## Table of transverse speed of sound, volume per atom and Poisson's ratio, crystals that contain chlorine

This table covers 12 crystals that contain chlorine. The columns give transverse speed of sound, volume per atom and Poisson's ratio, calculated with PET-MAD-S 1.6 in UPET. The mean atomic mass comes from the formula, not from the calculations. Some of these crystals exist only on paper. Calculations of this kind cannot tell which ones can be made.

```
crystal                     transverse speed of sound (km/s)  volume per atom (Å³)  Poisson's ratio  mean atomic mass (u)
Li2BrCl (P4/mmm)                                       2.651                  18.6           0.2365                  32.3
CsRbSCl6 (P4/nmm)                                      1.728                  28.8           0.2244                  51.5
CaSnNCl (R3m)                                          1.905                  21.5           0.2935                  52.1
BaSrCl4 (Pmmn)                                         2.010                  30.7           0.3310                  61.1
Cs2InAgClF5 (I4mm)                                     1.669                  20.8           0.3206                  61.9
CsSrCl3 (Cmcm)                                         1.668                  34.5           0.2999                  65.4
Zr2Ge2PCl (P4mm)                                       3.353                  18.4           0.2503                  65.7
CsSrBr2Cl (Pm)                                         1.577                  40.5           0.2906                  83.2
Cs2Rb2PCl (R-3m)                                       1.385                  45.8           0.2763                  83.9
CsHgCl3 (cubic perovskite)                             1.694                  30.2           0.3076                  88.0
Cs3BrCl2 (Immm)                                        1.341                  44.7           0.2989                  91.6
Tl2BrCl (P4/mmm)                                       1.097                  30.2           0.3298                 131.0
```

- A higher mean atomic mass mostly goes with a lower transverse speed of sound.
- Compare Zr2Ge2PCl and CsRbSCl6. For Zr2Ge2PCl, the mean atomic mass is 65.7 u, for CsRbSCl6 it is 51.5 u. So the mean atomic mass of Zr2Ge2PCl is higher. But the transverse speed of sound of Zr2Ge2PCl, 3.353 km/s, is higher than that of CsRbSCl6, 1.728 km/s.
- 7 crystals contain caesium. Their mean transverse speed of sound is 1.580 km/s. For the others it is 2.203 km/s.
- The transverse speed of sound is highest for Zr2Ge2PCl (3.353 km/s) and lowest for Tl2BrCl (1.097 km/s).
- CsSrCl3 and Zr2Ge2PCl have nearly the same mean atomic mass, 65.4 u and 65.7 u. Their transverse speed of sound differs clearly: 1.668 km/s against 3.353 km/s.